This table holds calculated maximum atomic spin moments for 10 crystals of space group C2/m. The calculations used PBEsol and were run in the unnamed code. I did not calculate the mean atomic mass. It comes directly from the chemical formula.

```
crystal,max. spin moment of an atom (μB),mean atomic mass (u)
Fe2Co4Ni,2.5,58.02
NbV3S8,0.8,41.85
LiFeS2,1.0,31.73
Ni5Pd,0.7,66.65
MnH4Cl2O2,4.0,17.99
MnCoSb6,2.1,105.55
CeYCu2Se4,0.9,84.00
Ca2Mn3O8,2.4,28.69
Li2VGaO4,1.4,24.82
MnRu5Sn6,3.2,106.05
```

At the top of the maximum atomic spin moment range is MnH4Cl2O2 with 4.0 μB, and at the bottom is Ni5Pd with 0.7 μB. Across the table, the maximum atomic spin moment and the mean atomic mass vary without a clear pattern between them. Averaged over the 4 crystals that contain manganese, the maximum atomic spin moment is 2.9 μB. For the rest it is 1.2 μB.